Calculated values of Poisson's ratio, Young's modulus and density are given below for 15 crystals that contain indium. All were obtained with PET-OMat-S in UPET 0.3.1.

```
crystal,structure,Poisson's ratio,Young's modulus (GPa),density (g/cm³)
In6NiCu2Ag3Au3,R3,0.41,43,9.9
InCuAgPd,P3m1,0.38,66,9.4
SrLiAlIn2P4,P-42m,0.36,40,3.5
Al7InP8,P-3m1,0.35,81,3.4
ScIn2Cu3O6,C2/m,0.34,119,5.6
In2Ni6BiSb,Pmm2,0.34,116,9.3
Sc4GaInN6,Cm,0.31,161,4.6
ScGaInN3,P3m1,0.30,217,6.6
Al3InP2N2,Pm,0.28,143,3.6
Ga3In4Sb7,R3m,0.28,50,5.3
Al3In2P5,R3m,0.27,99,3.4
Al2GaIn3N6,Cm,0.27,199,5.7
Al2Ga3InN6,Cm,0.25,252,5.3
YIn4N5,I4/mmm,0.25,235,7.6
Ga5InSb3P3,Cm,0.25,81,4.9
```

The 5 crystals that contain phosphorus have a mean density of 3.8 g/cm³, the others one of 6.9 g/cm³. No consistent tendency linking the Poisson's ratio to the density is observed in the table.